### Density and volume per atom of crystals that contain titanium

The table below lists the density and volume per atom of 11 crystals that contain titanium, calculated with PBE+D3(BJ) in the unnamed code.

```
crystal              density (g/cm³)  volume per atom (Å³)
TiCl3 (R-3)                    2.841                22.538
HfTiCl8 (P2)                   3.208                26.398
Ti5Se3S7 (P3m1)                4.149                18.693
TiNb2SnS8 (P3m1)               4.348                19.376
Ti2TeSeS2 (Pm)                 4.907                20.665
TiTeS (P3m1)                   5.272                21.787
HfTiSe2S2 (P2/m)               5.862                21.171
Ti3WMo2Se12 (P-62m)            6.649                20.355
TiVTe4 (P2/m)                  6.900                24.434
Hf4TiSe8S2 (P3m1)              7.011                23.016
TiW3Te4S4 (Pm)                 8.027                21.343
```

In this set of crystals, volume per atom and density do not appear to be related in any clear way. The density follows from the mean atomic mass (in u) divided by the volume per atom (in Å³), multiplied by 1.6605 to convert to g/cm³. Of all entries, HfTiCl8 has the largest volume per atom, at 26.398 Å³, while Ti5Se3S7 has the smallest volume per atom, at 18.693 Å³. Although the volume per atom is nearly equal for HfTiSe2S2 (21.171 Å³) and TiW3Te4S4 (21.343 Å³), their density differs clearly: 5.862 g/cm³ against 8.027 g/cm³. A mean volume per atom of 20.864 Å³ is obtained for the 7 crystals that contain sulfur, compared with 23.431 Å³ for the others.